This table gathers 13 silicon vacancies and gives the defect formation energy and maximum shift of a host atom of each, as r2SCAN predicts them in VASP.

```
crystal	crystal structure	defect	defect formation energy (eV)	max. shift of a host atom (Å)
Si10GeSn	Cm	Si vacancy (site 1 of 10), cell of 35 atoms	2.758	0.4
Sr3CaSi8	R32	Si vacancy (site 2 of 2), cell of 23 atoms	1.053	0.4
RhSi	P2_13	Si vacancy, cell of 31 atoms	1.909	0.1
Si11Sn	Cm	Si vacancy (site 9 of 11), cell of 35 atoms	3.771	0.5
SrSiO3	cubic perovskite	Si vacancy, cell of 39 atoms	11.531	0.2
Si9Ge	Cm	Si vacancy (site 2 of 9), cell of 29 atoms	4.144	0.1
Si15Ge	Amm2	Si vacancy (site 4 of 8), cell of 31 atoms	3.784	0.1
Si5Sn	P2_1/m	Si vacancy (site 1 of 5), cell of 23 atoms	2.728	0.7
TaWMoSi6	Fmm2	Si vacancy (next to 3 Mo, 5 Si, 1 Ta and 1 W), cell of 26 atoms	2.726	0.1
PdPtSi	half-Heusler	Si vacancy, cell of 23 atoms	1.967	0.1
YAlSi	Cmcm	Si vacancy, cell of 35 atoms	1.558	0.1
Si8GeSn3	P31m	Si vacancy (next to 1 Ge and 3 Sn), cell of 35 atoms	1.226	0.4
Si4Ge3C	R3m	Si vacancy (site 2 of 4), cell of 31 atoms	1.363	0.5
```

In these crystals, the maximum shift of a host atom does not follow the defect formation energy in any clear way. No crystal here has a defect formation energy above that of the Si vacancy in SrSiO3, 11.531 eV, and none falls below that of the Si vacancy in Sr3CaSi8, 1.053 eV. Similar defect formation energies do not guarantee similar maximum shifts of a host atom. The Si vacancy in Si11Sn has 3.771 eV and 0.5 Å, while the Si vacancy in Si15Ge has 3.784 eV and 0.1 Å.

The defects carry no charge. Their energies treat atoms as exchanged with the pure elements.